# Densities computed for crystals of two elements

We calculated the densities of 14 crystals of two elements with PBE, using VASP. The results are listed below. The mean atomic mass is not a calculated result. It follows directly from the formula.

```json
[
  {"crystal": "Pt3Te", "structure": "Cu3Au type", "mean atomic mass (u)": 178, "density (g/cm³)": 16.7},
  {"crystal": "BiTe", "structure": "R-3m", "mean atomic mass (u)": 168, "density (g/cm³)": 8.3},
  {"crystal": "Ta3I", "structure": "Cu3Au type", "mean atomic mass (u)": 167, "density (g/cm³)": 14.3},
  {"crystal": "SrW3", "structure": "P4/mmm", "mean atomic mass (u)": 160, "density (g/cm³)": 13.5},
  {"crystal": "Tl2Cl", "structure": "cubic Laves", "mean atomic mass (u)": 148, "density (g/cm³)": 7.4},
  {"crystal": "TlF", "structure": "rock salt", "mean atomic mass (u)": 112, "density (g/cm³)": 8.1},
  {"crystal": "Sb5O", "structure": "P4/mmm", "mean atomic mass (u)": 104, "density (g/cm³)": 3.8},
  {"crystal": "InSe", "structure": "P6/mmm", "mean atomic mass (u)": 97, "density (g/cm³)": 5.7},
  {"crystal": "InAs", "structure": "P6_222", "mean atomic mass (u)": 95, "density (g/cm³)": 5.9},
  {"crystal": "Zr4Ag", "structure": "Im-3m", "mean atomic mass (u)": 95, "density (g/cm³)": 6.0},
  {"crystal": "NaI", "structure": "zinc blende", "mean atomic mass (u)": 75, "density (g/cm³)": 2.7},
  {"crystal": "VAs3", "structure": "Pm-3n", "mean atomic mass (u)": 69, "density (g/cm³)": 6.8},
  {"crystal": "CuGe", "structure": "P4/mmm", "mean atomic mass (u)": 68, "density (g/cm³)": 7.5},
  {"crystal": "Si5C3", "structure": "P3m1", "mean atomic mass (u)": 22, "density (g/cm³)": 3.0}
]
```

The mean atomic mass and the density tend to rise together: a higher mean atomic mass usually comes with a higher density. Sb5O and CuGe go against this tendency. Sb5O has the higher mean atomic mass (104 u against 68 u), yet its density is lower: 3.8 g/cm³ against 7.5 g/cm³. The volume per atom is 44.92 Å³ for Sb5O and 15.11 Å³ for CuGe. This difference more than makes up for the heavier atoms of Sb5O, which is why Sb5O has the lower density.